The table below lists the work function and surface energy of 9 films with (100) faces. All values were calculated with PBE in VASP.

| crystal | crystal structure | film | work function (eV) | surface energy (J/m²) |
|---|---|---|---|---|
| AlNi2As(100) | Pmn2_1 | 10.6 Å | 4.7 | 1.412 |
| TaWSi4(100) | C2/m | 4.0 Å | 4.4 | 2.131 |
| Ni2B(100) | I4/mcm | 5.0 Å | 4.3 | 2.506 |
| InAg(100) | C2/m | 14.4 Å | 4.0 | 0.428 |
| WMo(100) | Cmmm | 6.4 Å | 4.0 | 3.589 |
| Sn(100) | Imma | 5.8 Å | 4.0 | 0.305 |
| TaMo(100) | Cmmm | 11.3 Å | 3.9 | 3.212 |
| Li2Mg(100) | Cmcm | 9.8 Å | 3.5 | 0.588 |
| Sr4Sb2O(100) | I4/mmm | 7.5 Å | 3.1 | 0.757 |

Of all the crystals in the table, AlNi2As(100) has the largest work function, 4.7 eV, and Sr4Sb2O(100) has the smallest, 3.1 eV. The surface energy does not follow the work function in any clear way for these crystals.